**Notes on crystals of four elements: effective electron mass, band gap and mean nearest-neighbour distance**

Calculations with PBE in VASP give the effective electron mass, band gap and mean nearest-neighbour distance of 6 crystals of four elements. The table collects the results.

| crystal | structure | electron mass (mₑ) | band gap (eV) | mean nearest-neighbour distance (Å) |
|---|---|---|---|---|
| MgZnSi2N4 | P2_1 | 0.346 | 3.5 | 1.8317 |
| SrPb2TeO6 | Fm-3m | 0.353 | 2.1 | 2.2020 |
| Mg2SiSnP4 | I-4 | 0.511 | 1.6 | 2.3746 |
| CsLaAl2As2 | Pm | 0.585 | 0.3 | 2.8356 |
| Al4As3PO16 | I-4 | 0.660 | 4.3 | 1.6789 |
| CdCo4HgO8 | F-43m | 0.798 | 0.5 | 1.9774 |

At the top of the range lies Al4As3PO16, with a band gap of 4.3 eV. At the bottom lies CsLaAl2As2, with 0.3 eV. On the whole, the mean nearest-neighbour distance is smaller where the band gap is larger. This is a tendency, not a law. Not every pair follows this. SrPb2TeO6 has a band gap of 2.1 eV, and CdCo4HgO8 one of 0.5 eV. The mean nearest-neighbour distance of SrPb2TeO6 is larger, however, at 2.2020 Å compared with 1.9774 Å.